Calculated melting point and shear modulus for crystals of two elements

Here we have 7 crystals of two elements, and the table gives their melting point and shear modulus as we calculate them with PBEsol in Quantum ESPRESSO. Melting was simulated with a machine-learned potential, and the result corrected to PBEsol.

| crystal | structure | melting point (K) | shear modulus (GPa) |
|---|---|---|---|
| Pd3Sn | Cu3Au type | 1528 | 67.8 |
| CaS | rock salt | 2489 | 42.1 |
| InP | zinc blende | 975 | 32.3 |
| SrSe | rock salt | 2344 | 29.3 |
| PbTe | rock salt | 1154 | 27.3 |
| BaS | rock salt | 2219 | 26.1 |
| BaSe | rock salt | 2088 | 22.8 |

CaS has the highest melting point in the table, 2489 K, and InP has the lowest, 975 K. Melting point goes up and down with no clear relation to shear modulus in these crystals.